## Computed bulk modulus, Debye temperature, volume per atom and elastic constant C11 across crystals with the rock-salt structure

Below are 14 crystals with the rock-salt structure with their bulk modulus, Debye temperature, volume per atom and elastic constant C11, as calculated using UPET with PET-OMat-S.

| crystal | bulk modulus (GPa) | elastic Debye temperature (K) | volume per atom (Å³) | C11 (GPa) |
|---|---|---|---|---|
| PbBi | 45 | 121 | 34.512 | 98.30 |
| SnSe | 46 | 214 | 27.773 | 116.81 |
| CeS | 73 | 299 | 23.082 | 205.93 |
| KF | 29 | 323 | 19.919 | 60.00 |
| HfAs | 125 | 268 | 19.897 | 301.62 |
| HfP | 139 | 350 | 17.947 | 342.74 |
| LaO | 120 | 332 | 17.188 | 232.52 |
| TbN | 159 | 473 | 15.099 | 324.52 |
| HoN | 161 | 473 | 14.487 | 334.14 |
| TmN | 170 | 482 | 13.932 | 355.89 |
| NiS | 119 | 381 | 13.198 | 234.50 |
| ZrC | 218 | 681 | 13.057 | 448.58 |
| ScN | 196 | 869 | 11.529 | 377.67 |
| GaN | 209 | 663 | 9.768 | 308.37 |

Of all entries, PbBi has the largest volume per atom at 34.512 Å³, while GaN has the smallest at 9.768 Å³. Debye temperature and volume per atom tend to move in opposite directions here, with some exceptions. Against the tendency, TbN shows a higher Debye temperature than NiS (473 K vs. 381 K), while its volume per atom is larger (15.099 Å³ vs. 13.198 Å³). The 5 crystals that contain nitrogen have a mean volume per atom of 12.963 Å³. The others average 20.730 Å³.